# Calculated ionisation energy, electron affinity and surface energy of films with (100) faces

In the table that follows, each of 11 films with (100) faces is listed with its ionisation energy, electron affinity and surface energy, as calculated in VASP 6.6.1 with PBE.

<table>
<tr><th>crystal</th><th>crystal structure</th><th>film</th><th>ionisation energy (eV)</th><th>electron affinity (eV)</th><th>surface energy (J/m²)</th></tr>
<tr><td>Sr4Sb2O(100)</td><td>I4/mmm</td><td>10.0 Å</td><td>2.801</td><td>2.4</td><td>0.676</td></tr>
<tr><td>Pb5Te4Se(100)</td><td>C2/m</td><td>13.2 Å</td><td>4.800</td><td>3.9</td><td>0.289</td></tr>
<tr><td>Sr2MgWO6(100)</td><td>I4/m</td><td>5.6 Å</td><td>4.847</td><td>2.1</td><td>0.979</td></tr>
<tr><td>AlGa4SbAs4(100)</td><td>Imm2</td><td>4.1 Å</td><td>4.860</td><td>3.9</td><td>0.439</td></tr>
<tr><td>VS(100)</td><td>Pnma</td><td>5.8 Å</td><td>4.948</td><td>4.9</td><td>0.907</td></tr>
<tr><td>AlGa2As3(100)</td><td>I-4m2</td><td>8.1 Å</td><td>5.093</td><td>4.0</td><td>0.610</td></tr>
<tr><td>Al2GaAs2N(100)</td><td>Imm2</td><td>7.6 Å</td><td>5.200</td><td>3.9</td><td>0.551</td></tr>
<tr><td>NbCuO3(100)</td><td>C2/m</td><td>10.2 Å</td><td>5.507</td><td>4.1</td><td>0.350</td></tr>
<tr><td>BaSn2PbO6(100)</td><td>I-42m</td><td>11.7 Å</td><td>5.774</td><td>4.9</td><td>0.938</td></tr>
<tr><td>GeSnO4(100)</td><td>P-42_1m</td><td>7.0 Å</td><td>7.968</td><td>6.3</td><td>0.862</td></tr>
<tr><td>MgZnF4(100)</td><td>Cmmm</td><td>13.4 Å</td><td>8.983</td><td>4.7</td><td>0.452</td></tr>
</table>

Of all the crystals in the table, GeSnO4(100) has the largest electron affinity, 6.3 eV, and Sr2MgWO6(100) the smallest, 2.1 eV. There is a general tendency for the electron affinity to be larger in crystals whose ionisation energy is higher, even if not every pair follows it. One exception is NbCuO3(100) compared with VS(100). Its ionisation energy of 5.507 eV exceeds the 4.948 eV of VS(100), while its electron affinity of 4.1 eV is smaller than the 4.9 eV of VS(100).